# Calculated bulk modulus and mean nearest-neighbour distance of crystals of space group Cmmm

The table below lists the bulk modulus and mean nearest-neighbour distance of 8 crystals of space group Cmmm, calculated with PBE in the unnamed plane-wave code.

| crystal | bulk modulus (GPa) | mean nearest-neighbour distance (Å) |
|---|---|---|
| InAsO4 | 162 | 1.90 |
| HfNbO4 | 216 | 2.07 |
| Hf2Sn3O10 | 185 | 2.09 |
| Pt4SiGe | 192 | 2.51 |
| LaZnNiSi | 90 | 2.56 |
| Li7Ge2 | 31 | 2.60 |
| Li7Sn2 | 28 | 2.74 |
| Li7Pb2 | 24 | 2.80 |

- The mean nearest-neighbour distance and the bulk modulus tend to move in opposite directions: where the mean nearest-neighbour distance is larger, the bulk modulus is mostly lower.
- Comparing Pt4SiGe with InAsO4 gives a counterexample. The mean nearest-neighbour distance is larger for Pt4SiGe (2.51 Å against 1.90 Å), while the bulk modulus is higher (192 GPa against 162 GPa).
- For Li7Ge2 31 GPa, Li7Sn2 28 GPa, Li7Pb2 24 GPa, which differ only by one element taken down its group, the bulk modulus falls from each member to the next.
- Averaged over the 3 crystals that contain lithium, the bulk modulus is 28 GPa. For the others the average is 169 GPa.